## Crystals of space group P4/mmm: minimum direct gaps

For 9 crystals of space group P4/mmm, the minimum direct gaps shown below come from calculations with WC, run in GPAW. These values rest on structures that had already been relaxed with a different method, PBE. The mean atomic mass is not a result of the calculations. It follows directly from the chemical formula.

```
crystal	mean atomic mass (u)	minimum direct gap (eV)
LiTlBr2	93	1.9
CsLiBr2	75	3.0
LiInBr2	70	1.5
TiSnPb2O6	68	1.8
ZrHfSn2O6	60	1.7
Ba2HfTiO6	60	1.9
LaGa2BiO6	58	2.7
HfAl2SnO6	45	2.2
Sr2NbAlO6	39	1.1
```

Whatever connection there may be between mean atomic mass and minimum direct gap, it does not show up in these numbers. Looking at minimum direct gap alone, CsLiBr2 leads with 3.0 eV, and Sr2NbAlO6 trails with 1.1 eV.